Table of work function and density of states at the Fermi level for films that contain nitrogen

Below are 6 films that contain nitrogen with their work function and density of states at the Fermi level, all computed with PBE using GPAW.

| crystal | crystal structure | film | work function (eV) | DOS at the Fermi level (states/eV per atom) |
|---|---|---|---|---|
| Nb2Mo3N5(11-20) | – | 7 Å, Nb at the surface | 4.0 | 0.56 |
| WN(11-20) | WC type | 7.2 Å | 4.5 | 0.68 |
| V2Mo3N5(11-20) | – | 7 Å, V at the surface | 3.9 | 0.57 |
| MoN(11-20) | – | 7 Å, Mo at the surface | 4.3 | 0.77 |
| HfTiN2(10-10) | P-3m1 | 5.3 Å | 3.9 | 0.25 |
| Ti2Mo3N5(11-20) | – | 7 Å, Ti at the surface | 3.7 | 0.42 |

The density of states at the Fermi level is highest for MoN(11-20) (0.77 states/eV per atom) and lowest for HfTiN2(10-10) (0.25 states/eV per atom). Crystals with a higher density of states at the Fermi level tend to have a larger work function. Not every pair fits. Although the density of states at the Fermi level of V2Mo3N5(11-20) is higher than that of Nb2Mo3N5(11-20) (0.57 states/eV per atom, 0.56 states/eV per atom), its work function, 3.9 eV, is smaller than the 4.0 eV of Nb2Mo3N5(11-20).